**The formation energy and band gap of crystals of space group C2/c**

For 12 crystals of space group C2/c we compute the formation energy and band gap with PBEsol, using GPAW, and collect the results in the table below.

| crystal | formation energy (eV/atom) | band gap (eV) |
|---|---|---|
| Al2O3 | -2.906 | 4.516 |
| SrZnSi2O6 | -2.635 | 4.085 |
| YTaO4 | -3.330 | 3.940 |
| Al2Ge2O7 | -2.279 | 3.381 |
| Zn2Te3O8 | -1.251 | 3.219 |
| ScAlInN3 | -0.956 | 1.898 |
| AlIn2N3 | -0.208 | 0.928 |
| PdAs2 | -0.278 | 0.335 |
| PdP2 | -0.488 | 0.222 |
| In2Co | -0.033 | 0.000 |
| Al2AuBi2 | -0.071 | 0.000 |
| PdSb2 | -0.216 | 0.000 |

Among these crystals, In2Co has the highest formation energy, -0.033 eV/atom, and YTaO4 the lowest, -3.330 eV/atom. As a rule, though not without exception, the crystals with the higher formation energy show the smaller band gap. AlIn2N3 and PdP2 depart from the trend. With a formation energy of -0.208 eV/atom, AlIn2N3 exceeds PdP2 (-0.488 eV/atom), yet the band gap of AlIn2N3, 0.928 eV, is larger than that of PdP2, 0.222 eV. In the series PdP2 -0.488 eV/atom, PdAs2 -0.278 eV/atom, PdSb2 -0.216 eV/atom, one element descends its group and the formation energy climbs with every substitution. Band gaps calculated with PBEsol are usually smaller than measured ones.